Calculated mean nearest-neighbour distance, surface energy and density of states near the Fermi level for films that contain hafnium

Listed below are 9 films that contain hafnium. Their mean nearest-neighbour distance, surface energy and density of states near the Fermi level were calculated in the unnamed plane-wave code with PBEsol.

```json
[
  {"crystal": "HfCr2(10-10)", "crystal structure": "P6_3/mmc", "film": "4.3 Å", "mean nearest-neighbour distance (Å)": 2.396, "surface energy (J/m²)": 2.89, "DOS within 0.2 eV of the Fermi level (states/eV per atom)": 1.40},
  {"crystal": "ZrHfCu(100)", "crystal structure": "I4mm", "film": "4.7 Å", "mean nearest-neighbour distance (Å)": 2.735, "surface energy (J/m²)": 2.12, "DOS within 0.2 eV of the Fermi level (states/eV per atom)": 1.38},
  {"crystal": "HfTi(010)", "crystal structure": "Cm", "film": "6.1 Å", "mean nearest-neighbour distance (Å)": 2.814, "surface energy (J/m²)": 2.01, "DOS within 0.2 eV of the Fermi level (states/eV per atom)": 1.26},
  {"crystal": "HfTiN(010)", "crystal structure": "Cmmm", "film": "3.7 Å", "mean nearest-neighbour distance (Å)": 2.085, "surface energy (J/m²)": 2.72, "DOS within 0.2 eV of the Fermi level (states/eV per atom)": 0.98},
  {"crystal": "ZrHf2C3(10-10)", "crystal structure": "P-3m1", "film": "5.7 Å", "mean nearest-neighbour distance (Å)": 2.126, "surface energy (J/m²)": 4.12, "DOS within 0.2 eV of the Fermi level (states/eV per atom)": 0.67},
  {"crystal": "Hf2AsP(11-20)", "crystal structure": "P6_3/mmc", "film": "3.7 Å", "mean nearest-neighbour distance (Å)": 2.531, "surface energy (J/m²)": 1.48, "DOS within 0.2 eV of the Fermi level (states/eV per atom)": 0.49},
  {"crystal": "HfP(11-20)", "crystal structure": "P6_3/mmc", "film": "5.4 Å", "mean nearest-neighbour distance (Å)": 2.474, "surface energy (J/m²)": 1.99, "DOS within 0.2 eV of the Fermi level (states/eV per atom)": 0.43},
  {"crystal": "HfTiSi4(001)", "crystal structure": "C2/m", "film": "6.4 Å", "mean nearest-neighbour distance (Å)": 2.471, "surface energy (J/m²)": 1.80, "DOS within 0.2 eV of the Fermi level (states/eV per atom)": 0.40},
  {"crystal": "Hf4TiN5(110)", "crystal structure": "I4/mmm", "film": "6.7 Å", "mean nearest-neighbour distance (Å)": 2.147, "surface energy (J/m²)": 1.62, "DOS within 0.2 eV of the Fermi level (states/eV per atom)": 0.36}
]
```

Crystals with a higher surface energy mostly have a higher density of states near the Fermi level. ZrHf2C3(10-10) and ZrHfCu(100) go against this. ZrHf2C3(10-10) has the higher surface energy (4.12 J/m² against 2.12 J/m²) but a lower density of states near the Fermi level (0.67 states/eV per atom against 1.38 states/eV per atom). A further exception: although the surface energy of HfTiSi4(001) (1.80 J/m²) is higher than that of Hf2AsP(11-20) (1.48 J/m²), the density of states near the Fermi level of HfTiSi4(001) (0.40 states/eV per atom) is lower than that of Hf2AsP(11-20) (0.49 states/eV per atom). ZrHf2C3(10-10) has the highest surface energy (4.12 J/m²), and Hf2AsP(11-20) has the lowest surface energy (1.48 J/m²).